Listed below are the effective hole mass and minimum direct gap of 6 crystals that contain phosphorus, as calculated with rev-vdW-DF2 using CP2K 2026.2. The structures used here were obtained from a previous relaxation with PBE. The mean atomic mass is not a calculated quantity. It follows directly from the chemical formula.

| crystal | hole mass (mₑ) | mean atomic mass (u) | minimum direct gap (eV) |
|---|---|---|---|
| Ga3As2P (Cm) | 0.1 | 65.00 | 0.4 |
| Ga4P3N (P-4m2) | 0.1 | 48.23 | 0.4 |
| Al3GaIn2P2N4 (P1) | 0.7 | 41.52 | 1.4 |
| InPS3 (Immm) | 0.9 | 48.39 | 1.6 |
| AgPS3 (C2/m) | 1.3 | 47.00 | 1.6 |
| KPS3 (C2/m) | 1.9 | 33.25 | 1.8 |

Among the crystals in the table, 3 contain sulfur. Their mean minimum direct gap is 1.7 eV, while that of the others is 0.7 eV. In general, a larger minimum direct gap is accompanied by a larger effective hole mass.